## Calculated longitudinal speed of sound, density, formation energy and shear modulus, crystals of space group I4/mmm

I computed longitudinal speed of sound, density, formation energy and shear modulus for 18 crystals of space group I4/mmm with PBEsol, using the unnamed code. The results are in the table.

| crystal | longitudinal speed of sound (km/s) | density (g/cm³) | formation energy (eV/atom) | shear modulus (GPa) |
|---|---|---|---|---|
| ThCo2Si2 | 5.6 | 8.850 | -0.86 | 83 |
| Zr3RuN4 | 7.4 | 7.898 | -1.32 | 114 |
| Ni8W | 5.9 | 11.104 | -0.08 | 103 |
| CrSi2 | 9.4 | 5.156 | -0.48 | 182 |
| BaNbSb2 | 3.8 | 6.803 | -0.57 | 30 |
| FeCo4Ni4 | 6.4 | 9.263 | -0.01 | 110 |
| TaAl3 | 6.4 | 6.978 | -0.32 | 110 |
| LiAu8 | 3.3 | 17.664 | -0.16 | 27 |
| Hf6Ta | 3.4 | 14.126 | 0.12 | 39 |
| Cs3KI2Cl2 | 2.4 | 3.356 | -1.79 | 5 |
| PtRhRu2 | 6.2 | 15.090 | 0.05 | 193 |
| Ti2TaW5 | 4.7 | 15.738 | -0.03 | 71 |
| Cd5Te4Se | 3.5 | 7.323 | -0.29 | 24 |
| VCo2Si2 | 7.1 | 6.203 | -0.40 | 82 |
| TiH2 | 6.8 | 3.968 | -0.60 | 26 |
| W4Mo3 | 5.6 | 15.633 | -0.01 | 141 |
| Al4Co2RhRu | 7.2 | 7.290 | -0.75 | 127 |
| Sr2Ti2P2OF2 | 6.0 | 4.308 | -2.46 | 49 |

The shear modulus ranges from 5 GPa for Cs3KI2Cl2 to 193 GPa for PtRhRu2. The shear modulus and the longitudinal speed of sound tend to rise together in this table. Compare W4Mo3 and VCo2Si2. The shear modulus of W4Mo3 is higher (141 GPa against 82 GPa), but its longitudinal speed of sound, 5.6 km/s, is lower than that of VCo2Si2, 7.1 km/s.